For 9 crystals that contain sulfur, SevenNet calculations at the SevenNet-l3i5 level give the volume per atom and density shown below.

| crystal | volume per atom (Å³) | density (g/cm³) |
|---|---|---|
| Cd2SeS (P4/nmm) | 22.4 | 6.23 |
| Ni3S2 (R32) | 13.4 | 5.96 |
| Sn8Te3Se3S2 (Pmm2) | 29.4 | 5.77 |
| Cr4Se3S3 (R3) | 18.8 | 4.77 |
| Ca2Zr2Se5S (Amm2) | 28.3 | 4.04 |
| Al4TeSeS2 (Pm) | 26.6 | 2.95 |
| VSO5 (Pnma) | 13.6 | 2.85 |
| Mg2SeS (P6_3mc) | 25.0 | 2.65 |
| NaS (P-62m) | 23.0 | 1.99 |

Volume per atom ranges from 13.4 Å³ for Ni3S2 to 29.4 Å³ for Sn8Te3Se3S2. Sorting by volume per atom leaves the density without a clear pattern. The density is set by two quantities: the mean atomic mass and the volume per atom. Their ratio in u/Å³, times 1.6605, is the density in g/cm³. With almost equal volumes per atom, 13.4 Å³ and 13.6 Å³, Ni3S2 and VSO5 still differ clearly in density: 5.96 g/cm³ against 2.85 g/cm³. The 6 entries that contain selenium average 25.1 Å³ in volume per atom, against 16.7 Å³ for all other entries.